Computed minimum optical phonon frequency, density and maximum zone-centre phonon frequency without LO shift for crystals of four elements

The following table holds minimum optical phonon frequency, density and maximum zone-centre phonon frequency without LO shift of 17 crystals of four elements, as computed with PET-OMat-S in UPET 0.3.1.

```
crystal       structure  min. optical phonon at Γ (cm⁻¹)  density (g/cm³)  max. phonon at Γ, no LO shift (cm⁻¹)
Cd3Hg2Se3S2         R3m                            20.61              6.0                                 258.3
MgVSbO6              Cm                            72.76              4.4                                 907.4
ScInTeS2           Imm2                            17.63              3.5                                 353.8
NbAlNiCu           P4mm                           149.06              7.4                                 306.2
MnInNiPd          F-43m                           116.66              9.1                                 190.1
TaSb2PO10          Amm2                          -244.50              4.8                                1002.1
NaZnHCl2           Pmmm                           -44.65              3.0                                1471.0
ZrHfVN3            P3m1                           115.14              9.2                                 535.4
AlGaAsN      I2_12_12_1                           111.82              4.7                                 597.6
TiCoNiSi2         I-4m2                           172.36              5.7                                 540.9
Ca2VBO6              R3                           115.74              3.3                                1080.9
Sc3In4BN8          P3m1                          -311.01              5.2                                1140.5
Zr2Ti2VN5          Imm2                            97.85              6.3                                 564.2
TiNi3Ru3W          Pmm2                           114.51             11.3                                 245.8
LiAgGe2B2         P-3m1                           -50.52              5.3                                 656.9
Zr2HfMoO8          Pmm2                            60.04              7.3                                 645.5
Mn3WAs2P2            Pm                           127.45              8.3                                 354.7
```

The density is highest for TiNi3Ru3W (11.3 g/cm³) and lowest for NaZnHCl2 (3.0 g/cm³). We see a general tendency for a higher maximum zone-centre phonon frequency without LO shift to go with a lower density. Not every pair follows the pattern. For Zr2HfMoO8 and ScInTeS2, the maximum zone-centre phonon frequencies without LO shift are 645.5 cm⁻¹ and 353.8 cm⁻¹, so Zr2HfMoO8 has the higher maximum zone-centre phonon frequency without LO shift, yet the densities are 7.3 g/cm³ and 3.5 g/cm³, and the density of Zr2HfMoO8 is the higher one. The maximum zone-centre phonon frequency without LO shift hardly separates ScInTeS2 (353.8 cm⁻¹) from Mn3WAs2P2 (354.7 cm⁻¹). The density does, with 3.5 g/cm³ against 8.3 g/cm³. In the phonon table, a minus sign marks an imaginary frequency. Such a frequency shows that the crystal is not stable in the form given here.